We calculated the minimum direct gaps of 9 crystals that contain zirconium with PBE in Quantum ESPRESSO 7.5, and the results are listed below. All calculations start from crystal structures relaxed with PBEsol. The mean atomic mass is included for reference and follows from the formula alone.

| crystal | structure | minimum direct gap (eV) | mean atomic mass (u) |
|---|---|---|---|
| Zr3N4 | I-43d | 0.82 | 47.10 |
| ZrGeO4 | P-4m2 | 1.15 | 37.98 |
| Ba3ZrTi2O9 | P4mm | 2.08 | 49.53 |
| ZrTiO4 | I-4m2 | 2.62 | 33.85 |
| CaZr2PbO6 | Pmm2 | 3.34 | 52.57 |
| SrZrO3 | cubic perovskite | 3.67 | 45.37 |
| SrZrO3 | Pnma | 3.84 | 45.37 |
| Sr2ZrSnO6 | I4/m | 4.09 | 48.12 |
| ZrO2 | Pnma | 4.38 | 41.07 |

Sorting by mean atomic mass leaves the minimum direct gap scattered without a clear pattern. The mean minimum direct gap is 3.87 eV among the 3 crystals that contain strontium, compared with 2.40 eV among the rest.